Calculated surface energy, electron affinity, band gap and ionisation energy of films with (110) faces that contain oxygen

Each of the 11 films with (110) faces that contain oxygen in the table has its surface energy, electron affinity, band gap and ionisation energy from a calculation with PBE, run in VASP 6.6.1.

```
crystal,crystal structure,film,surface energy (J/m²),electron affinity (eV),band gap (eV),ionisation energy (eV)
LiBO2(110),I-42d,6.0 Å,0.7,1.1,5.4,6.4
BaO(110),rock salt,6.0 Å,1.0,1.7,0.8,2.5
MgO(110),rock salt,13.5 Å,2.2,2.6,2.1,4.7
Mg3Zn2O5(110),I4/mmm,8.6 Å,0.8,3.0,2.1,5.0
LaNO4(110),I4_1/amd,10.0 Å,0.5,3.0,3.1,6.1
MgZn2O3(110),Cmc2_1,9.7 Å,1.1,3.9,1.8,5.7
Ta2O5(110),Cmmm,3.7 Å,0.5,4.0,2.8,6.8
TaBiO4(110),I4_1/amd,5.3 Å,0.5,4.4,3.1,7.5
HfTiO4(110),I4_1/amd,7.2 Å,0.8,4.5,3.0,7.5
ScAsO4(110),I4_1/amd,4.8 Å,0.7,4.7,3.2,7.9
ZnO(110),zinc blende,11.5 Å,0.9,4.9,1.1,6.0
```

The 3 crystals that contain magnesium have a mean surface energy of 1.4 J/m², the others one of 0.7 J/m². Crystals with a larger band gap mostly have a lower surface energy.

LiBO2(110) and LaNO4(110) go against the tendency. With 5.4 eV against 3.1 eV, the band gap of LiBO2(110) is larger, while its surface energy, 0.7 J/m², is higher than that of LaNO4(110), 0.5 J/m². The trend also fails for MgO(110) relative to ZnO(110). Although its band gap is larger (2.1 eV versus 1.1 eV), MgO(110) has a surface energy of 2.2 J/m², which is higher than the 0.9 J/m² of ZnO(110).